The table below collects the calculated volume per atom, band gap and density of 8 crystals of space group R3m, obtained with AM05 in SIESTA. Unlike the other columns, the mean atomic mass comes from the formula, not from the calculations.

| crystal | volume per atom (Å³) | mean atomic mass (u) | band gap (eV) | density (g/cm³) |
|---|---|---|---|---|
| Al2O3 | 9.17 | 20.39 | 4.1 | 3.69 |
| KNbO3 | 12.90 | 36.00 | 2.0 | 4.64 |
| Zn3Be2Se2S3 | 18.39 | 46.83 | 2.3 | 4.23 |
| AlBAs2 | 18.49 | 46.91 | 0.6 | 4.21 |
| Mg2Zn3S5 | 21.18 | 40.51 | 2.5 | 3.18 |
| Al2Ga3Sb3As2 | 26.89 | 77.83 | 0.0 | 4.81 |
| SiSn | 27.36 | 73.40 | 0.0 | 4.45 |
| SnPbBiAs | 34.42 | 152.45 | 0.0 | 7.35 |

Among the 3 crystals that contain arsenic, the mean band gap is 0.2 eV, compared with 2.2 eV for the remaining ones. As a rule, the mean atomic mass tends to be lower where the band gap is larger. Against this tendency, Zn3Be2Se2S3 has a larger band gap than KNbO3 (2.3 eV against 2.0 eV) but a higher mean atomic mass (46.83 u against 36.00 u).